For each of 6 crystals that contain oxygen, the file records the effective electron mass and band gap as calculated with HSE06 using the unnamed code.

| crystal | structure | electron mass (mₑ) | band gap (eV) |
|---|---|---|---|
| InSb2BrO4 | P4/mmm | 0.3 | 1.8 |
| LaTaO4 | Pbca | 0.5 | 4.1 |
| LuAlO3 | cubic perovskite | 0.4 | 4.7 |
| LaLuAl2O6 | P4/mmm | 0.5 | 4.7 |
| TaNbGa2O8 | P2 | 1.0 | 4.9 |
| PNO | I2_12_12_1 | 0.8 | 6.8 |

- In most cases, the entries with a larger effective electron mass are also those with a larger band gap.
- LaTaO4 and LuAlO3 go against this tendency. The effective electron mass of LaTaO4 is larger (0.5 mₑ compared with 0.4 mₑ), but its band gap, at 4.1 eV, is smaller than the 4.7 eV of LuAlO3.
- Across the set, band gap ranges from 1.8 eV for InSb2BrO4 to 6.8 eV for PNO.